### Calculated band gaps for crystals that contain oxygen

I used GPAW with PBE+U to calculate the band gaps of the 9 crystals that contain oxygen in this table. I did not relax the structures with the method used for these numbers. They were relaxed with r2SCAN first. The mean atomic mass column comes straight from the formula, not from the calculations.

```json
[
  {"crystal": "InCuGe2O6 (R3)", "band gap (eV)": 0.00, "mean atomic mass (u)": 41.96},
  {"crystal": "GaCuSiO4 (Cc)", "band gap (eV)": 0.77, "mean atomic mass (u)": 32.19},
  {"crystal": "ScTi2AgO6 (I-42m)", "band gap (eV)": 1.55, "mean atomic mass (u)": 34.46},
  {"crystal": "NbVO5 (P2/m)", "band gap (eV)": 1.42, "mean atomic mass (u)": 31.98},
  {"crystal": "TaVO5 (P2/m)", "band gap (eV)": 1.33, "mean atomic mass (u)": 44.56},
  {"crystal": "CuH4Cl2O2 (C2/m)", "band gap (eV)": 1.68, "mean atomic mass (u)": 18.94},
  {"crystal": "ScTi2AuO6 (I-42m)", "band gap (eV)": 0.72, "mean atomic mass (u)": 43.37},
  {"crystal": "InAg7O4 (R-3m)", "band gap (eV)": 0.51, "mean atomic mass (u)": 77.83},
  {"crystal": "ScTi2CuO6 (I-42m)", "band gap (eV)": 1.55, "mean atomic mass (u)": 30.02}
]
```

The band gap ranges from 0.00 eV for InCuGe2O6 to 1.68 eV for CuH4Cl2O2. On the whole, the band gap is smaller where the mean atomic mass is higher. TaVO5 and InCuGe2O6 go against this. TaVO5 has the higher mean atomic mass of the two, 44.56 u compared with 41.96 u, but its band gap, 1.33 eV, is larger than the 0.00 eV of InCuGe2O6.